Table of formation energy, lattice parameter a and density, crystals of space group P3m1 that contain carbon

All values below are calculated results, not measurements: formation energy, lattice parameter a and density of 7 crystals of space group P3m1 that contain carbon, obtained with rVV10 using the unnamed plane-wave code.

```
crystal    formation energy (eV/atom)  a (Å)  density (g/cm³)
Ge2Te5SeC                       0.456   4.06             5.98
TiSi2C3                         0.374   2.88             3.55
Pb2Te5SeC                       0.375   4.23             6.98
HfSi2C3                         0.446   2.94             6.38
Si2Te5SeC                       0.537   4.00             5.53
AlBCS                           0.101   2.90             2.77
Sn2Te5SeC                       0.370   4.18             6.06
```

Of all entries, Pb2Te5SeC has the highest density, at 6.98 g/cm³. AlBCS has the lowest, at 2.77 g/cm³. There is a positive tendency between density and lattice parameter a. Where the density is higher, the lattice parameter a is mostly larger too. Compare HfSi2C3 with Ge2Te5SeC: density 6.38 g/cm³ against 5.98 g/cm³, so HfSi2C3 has the higher density. Its lattice parameter a, 2.94 Å, is still smaller than the 4.06 Å of Ge2Te5SeC.